Crystals of three elements: volume per atom, Poisson's ratio, Young's modulus and Debye temperature

Below are volume per atom, Poisson's ratio, Young's modulus and Debye temperature of 8 crystals of three elements. All values were calculated with SOGGA in VASP.

| crystal | structure | volume per atom (Å³) | Poisson's ratio | Young's modulus (GPa) | elastic Debye temperature (K) |
|---|---|---|---|---|---|
| YAl3O6 | R3 | 9.558 | 0.2705 | 273.9 | 754.18 |
| TeSeO6 | R-3 | 10.542 | 0.1252 | 259.3 | 654.24 |
| Ti2Co3Ir3 | R-3m | 12.652 | 0.2741 | 390.0 | 471.49 |
| LaScO3 | P-6m2 | 18.189 | 0.3542 | 102.7 | 381.20 |
| CaCuBi | P6_3mc | 22.687 | 0.2293 | 91.5 | 257.26 |
| CaCuBi | Pnma | 22.806 | 0.2603 | 82.0 | 241.68 |
| CaCuBi | half-Heusler | 23.501 | 0.2391 | 87.5 | 252.41 |
| Hg2SeS | Cm | 26.866 | 0.3832 | 39.4 | 150.55 |

- Where the Debye temperature is higher, the volume per atom is usually smaller.
- An exception: CaCuBi (half-Heusler) has a higher Debye temperature than CaCuBi (Pnma) (252.41 K against 241.68 K), while its volume per atom is larger (23.501 Å³ against 22.806 Å³).
- The 3 crystals that contain oxygen have a mean volume per atom of 12.763 Å³, the others one of 21.702 Å³.
- Of all crystals here, Hg2SeS has the largest volume per atom and YAl3O6 the smallest.